Calculations with PBEsol, run in Quantum ESPRESSO 7.5, supply the density of states near the Fermi level and formation energy of the 9 crystals of three elements in the table.

```
crystal,structure,DOS within 0.2 eV of the Fermi level (states/eV per atom),formation energy (eV/atom)
Mn3Zn4Fe,P4/mmm,0.634,0.056
ZrVSi2,P2_1/m,0.627,-0.652
NbWMo3,Fmm2,0.504,-0.050
CoRuSi4,P4/mmm,0.410,-0.444
MnCo2Ge,Heusler,0.310,-0.247
MgZnPt,Imma,0.310,-0.623
Na6CS,Pmmm,0.303,0.153
CuAg5Sn2,Pmm2,0.267,-0.016
SrCd2Bi2,P-3m1,0.061,-0.385
```

The density of states near the Fermi level and the formation energy show no clear relation in this table. With almost equal density of states near the Fermi level (0.634 states/eV per atom for Mn3Zn4Fe, 0.627 states/eV per atom for ZrVSi2), the two crystals still reach quite different values of formation energy, 0.056 eV/atom and -0.652 eV/atom.